Calculated lattice thermal conductivity at 300 K and Debye temperature of crystals with the cubic perovskite structure that contain fluorine

The calculations used PBEsol as implemented in VASP. They were carried out for 8 crystals with the cubic perovskite structure that contain fluorine. The table gives the resulting lattice thermal conductivity at 300 K and Debye temperature.

| crystal | lattice thermal conductivity at 300 K (W/(m K)) | elastic Debye temperature (K) |
|---|---|---|
| CsCdF3 | 1.5 | 277 |
| ZnTlF3 | 1.8 | 282 |
| CsCaF3 | 2.4 | 333 |
| BaLiF3 | 2.8 | 425 |
| RbZnF3 | 3.0 | 383 |
| CsMgF3 | 3.6 | 394 |
| RbMgF3 | 5.0 | 466 |
| KMgF3 | 6.1 | 551 |

KMgF3 has the highest Debye temperature of the table, 551 K. CsCdF3 has the lowest, 277 K. The lattice thermal conductivity at 300 K and the Debye temperature tend to rise together. This holds for most, though not necessarily all, entries. RbZnF3 and BaLiF3 go against this tendency. RbZnF3 has the higher lattice thermal conductivity at 300 K, 3.0 W/(m K) against 2.8 W/(m K). Yet its Debye temperature is lower, 383 K against 425 K. The Debye temperature decreases at every step of the series KMgF3 551 K, RbMgF3 466 K, CsMgF3 394 K. Only one element is replaced, each time by the next one down its group.